Computed volume per atom and band gap of crystals that contain lithium

Below are 14 crystals that contain lithium. For each one, the table shows the volume per atom and band gap that come out of our PW91 calculations in SIESTA.

```
crystal             volume per atom (Å³)  band gap (eV)
Li2SiO3 (Cmc2_1)                   10.16          5.042
Li2TiWO6 (R3)                      10.89          3.551
LiMnPO4 (Fdd2)                     10.90          2.174
Li2TaNbO6 (R-3)                    10.92          2.670
Ca2LiBiO4 (P4/mmm)                 15.07          0.000
Li18Si7Ge (P3m1)                   15.32          0.000
LiAg (CsCl type)                   15.69          0.000
LiPd2Sn (Heusler)                  16.24          0.000
Li3Ag (Fm-3m)                      16.46          0.000
Li6AgHg (P4/mmm)                   16.54          0.000
LiMgAuSn (F-43m)                   18.93          0.000
LiMg2Ge (Heusler)                  19.41          0.000
Li2ZrTi (Imma)                     20.04          0.000
Li2SiPb (P6_3/mmc)                 22.89          0.000
```

The volume per atom runs from 10.16 Å³ for Li2SiO3 up to 22.89 Å³ for Li2SiPb. When the volume per atom goes up, the band gap mostly goes down.

Take Li2TaNbO6 and LiMnPO4. The volume per atom of Li2TaNbO6 is larger, 10.92 Å³ against 10.90 Å³, but its band gap, 2.670 eV, is larger than that of LiMnPO4, 2.174 eV. The 5 crystals that contain oxygen have a mean volume per atom of 11.59 Å³, and the others have one of 17.95 Å³.

Band gaps from PW91 usually come out smaller than measured ones.